# Overview of Poisson's ratio, Young's modulus and elastic constant C44 in crystals that contain barium

Each of the 13 crystals that contain barium in the table was calculated with PET-MAD-S 1.6 in UPET, and the columns give the resulting Poisson's ratio, Young's modulus and elastic constant C44.

| crystal | structure | Poisson's ratio | Young's modulus (GPa) | C44 (GPa) |
|---|---|---|---|---|
| BaCuF3 | cubic perovskite | 0.4069 | 41.2 | 9.3 |
| Ba2Ag2CS | P-6m2 | 0.3470 | 33.0 | 13.8 |
| BaSrBi | I4/mmm | 0.1891 | 44.2 | 19.1 |
| BaClF | P4/nmm | 0.3076 | 51.8 | 19.7 |
| BaCdBiF | P4/nmm | 0.2934 | 44.0 | 20.1 |
| BaAgBi | P6_3/mmc | 0.2293 | 60.5 | 22.3 |
| Ba3SeS2 | P-6m2 | 0.2727 | 56.7 | 23.7 |
| BaHgF4 | R-3m | 0.4377 | 27.1 | 24.9 |
| BaAgAs | P6_3/mmc | 0.2323 | 80.8 | 29.2 |
| Ba2LaTaO6 | Fm-3m | 0.3164 | 136.5 | 32.3 |
| BaAlSi | P-6m2 | 0.2055 | 98.2 | 36.6 |
| Ba2YTaO6 | Fm-3m | 0.2523 | 207.5 | 67.8 |
| BaMoO3 | cubic perovskite | 0.2709 | 228.2 | 87.5 |

Crystals with a higher elastic constant C44 mostly have a higher Young's modulus as well, though not without exception. Against this tendency, BaHgF4 combines a higher elastic constant C44 than BaSrBi (24.9 GPa against 19.1 GPa) with a Young's modulus that is lower (27.1 GPa against 44.2 GPa). A mean Young's modulus of 190.7 GPa holds for the 3 crystals that contain oxygen, and a mean of 53.8 GPa for all others. The highest Young's modulus in the table belongs to BaMoO3 (228.2 GPa), the lowest to BaHgF4 (27.1 GPa).